Listed are 16 crystals of three elements and their elastic constant C44 and transverse speed of sound. The calculations used MACE-MPA-0 and were carried out in MACE.

```
crystal           C44 (GPa)  transverse speed of sound (km/s)
InB3P4 (P-4m2)        33.40                               3.3
Zr2W3N5 (R-3m)        75.23                               2.0
Pd4SiGe3 (I4mm)       44.23                               1.9
Ir8Si7Ge (R3)         98.52                               2.7
InNi6Sn (P-6m2)       58.62                               2.6
SrCd2Sb2 (P-3m1)      11.07                               1.6
Mg2SeS (P-4m2)        26.60                               2.6
CdNiO2 (Fd-3m)        80.36                               3.3
TaVC (P-3m1)          83.34                               3.2
Zr3MoN4 (P-6m2)      111.25                               4.0
TiAl2Ag (P4/mmm)      91.89                               3.6
Y2InPb5 (I4/mmm)      18.77                               1.2
MnFe2Co (P-6m2)       51.97                               2.8
CeAsO4 (I4_1/a)       43.28                               2.7
AlNiRh (P3m1)         66.05                               3.0
Zr4HfN5 (I4/m)       103.33                               3.9
```

At one end of the transverse speed of sound column stands Zr3MoN4 with 4.0 km/s. At the other end stands Y2InPb5 with 1.2 km/s. As a rule here, the elastic constant C44 is higher in crystals whose transverse speed of sound is higher. Not every crystal fits. InB3P4 has the higher transverse speed of sound (3.3 km/s, against 2.0 km/s for Zr2W3N5) but the lower elastic constant C44 (33.40 GPa, against 75.23 GPa).